### Crystals of space group P2/m that contain germanium and their calculated formation energy, lattice parameter b and lattice parameter c

Calculations with PBEsol in SIESTA yielded the formation energy, lattice parameter b and lattice parameter c of 10 crystals of space group P2/m that contain germanium, which are listed below.

```json
[
  {"crystal": "Zr3GeO8", "formation energy (eV/atom)": -3.005, "b (Å)": 3.1901, "c (Å)": 9.514},
  {"crystal": "HfSi2GeO8", "formation energy (eV/atom)": -2.617, "b (Å)": 2.8854, "c (Å)": 8.880},
  {"crystal": "ZrSi2GeO8", "formation energy (eV/atom)": -2.575, "b (Å)": 2.8897, "c (Å)": 8.925},
  {"crystal": "Zr2GeSnO8", "formation energy (eV/atom)": -2.524, "b (Å)": 3.1742, "c (Å)": 9.549},
  {"crystal": "Si2GeSnO8", "formation energy (eV/atom)": -2.114, "b (Å)": 2.9016, "c (Å)": 8.868},
  {"crystal": "GeSn3O8", "formation energy (eV/atom)": -1.582, "b (Å)": 3.1928, "c (Å)": 9.463},
  {"crystal": "Zr4Si3Ge", "formation energy (eV/atom)": -0.666, "b (Å)": 3.9161, "c (Å)": 7.609},
  {"crystal": "Ti4Si3Ge", "formation energy (eV/atom)": -0.598, "b (Å)": 3.6215, "c (Å)": 7.560},
  {"crystal": "Hf4Si3Ge", "formation energy (eV/atom)": -0.546, "b (Å)": 3.8769, "c (Å)": 7.565},
  {"crystal": "Cd3Ni4Ge3", "formation energy (eV/atom)": -0.130, "b (Å)": 4.0452, "c (Å)": 7.386}
]
```

The data indicate an inverse tendency: where the lattice parameter c is larger, the formation energy is mostly lower. Not all crystals follow this pattern. The lattice parameter c is larger for Zr2GeSnO8 (9.549 Å) than for HfSi2GeO8 (8.880 Å), whereas the formation energy of Zr2GeSnO8 (−2.524 eV/atom) is higher than that of HfSi2GeO8 (−2.617 eV/atom).